The following table contains minimum optical phonon frequency, maximum zone-centre phonon frequency without LO shift and density for 8 crystals of space group P-4m2. The values were calculated with UPET 0.3.1 at the PET-OMat-S level.

```
crystal     min. optical phonon at Γ (cm⁻¹)  max. phonon at Γ, no LO shift (cm⁻¹)  density (g/cm³)
ZnSnSb2                                  43                                185.26            5.415
LuMgZn3In3                               48                                209.81            7.386
ZrSnSe4                                  46                                218.02            5.639
ZnSnAs2                                  60                                222.47            5.271
ZnSnP2                                   84                                321.36            4.405
Nb4Pd3P8                               −126                                346.95            6.719
MnTlCuN2                                −36                                530.41            7.195
KLiZrN2                                  87                                574.88            3.070
```

The minimum optical phonon frequency ranges from −126 cm⁻¹ for Nb4Pd3P8 to 87 cm⁻¹ for KLiZrN2. Crystals with a higher minimum optical phonon frequency tend to have a lower density. This tendency is not followed by LuMgZn3In3 and ZnSnSb2. Although LuMgZn3In3 has the higher minimum optical phonon frequency (48 cm⁻¹ against 43 cm⁻¹), its density is higher (7.386 g/cm³ against 5.415 g/cm³). Averaged over the 4 crystals that contain zinc, the minimum optical phonon frequency is 59 cm⁻¹. For the other crystals the average is −7 cm⁻¹. A steady fall of the minimum optical phonon frequency is observed down the group in the series ZnSnP2 84 cm⁻¹, ZnSnAs2 60 cm⁻¹, ZnSnSb2 43 cm⁻¹, in which only one element is changed. The phonon frequencies are tabulated with imaginary values given a negative sign. Any such value is to be read as a sign that the structure cannot remain stable in this form.